### Minimum direct gap and effective electron mass of crystals of four elements

Calculations with PBE+D4 in CP2K 2026.2 give the minimum direct gap and effective electron mass of the 11 crystals of four elements shown in the table.

```
crystal,structure,minimum direct gap (eV),electron mass (mₑ)
Cs2CaH2Cl2,P4/mmm,3.91,1.209
CuPH2O2,C2/m,1.14,0.971
K4LiGaF8,C2/m,4.67,0.783
BaInIO2,Cmcm,2.22,0.357
SrZnNF,P4/nmm,1.27,0.283
NaLi2Bi3S6,C2/m,1.39,0.256
Sr2AlSbO6,Fm-3m,1.43,0.255
SrZnPF,P4/nmm,0.88,0.247
SrZnAsF,P4/nmm,0.72,0.221
MgZn2CdO4,Amm2,0.72,0.173
Zn2CdSe2S,I-4m2,1.05,0.100
```

Reading down the effective electron mass column, the largest value is that of Cs2CaH2Cl2, 1.209 mₑ, and the smallest value is that of Zn2CdSe2S, 0.100 mₑ. In general, the larger the effective electron mass, the larger the minimum direct gap, although the trend is not strict.

The trend does not hold for every pair. CuPH2O2 has the larger effective electron mass (0.971 mₑ against 0.255 mₑ), yet its minimum direct gap is smaller than that of Sr2AlSbO6 (1.14 eV against 1.43 eV). Consider SrZnNF 0.283 mₑ, SrZnPF 0.247 mₑ, SrZnAsF 0.221 mₑ. Only one element is exchanged, each time for the next one down the group, and the effective electron mass falls every time. Of the crystals in the table, 5 contain zinc. Their mean effective electron mass is 0.205 mₑ, against 0.639 mₑ for the others.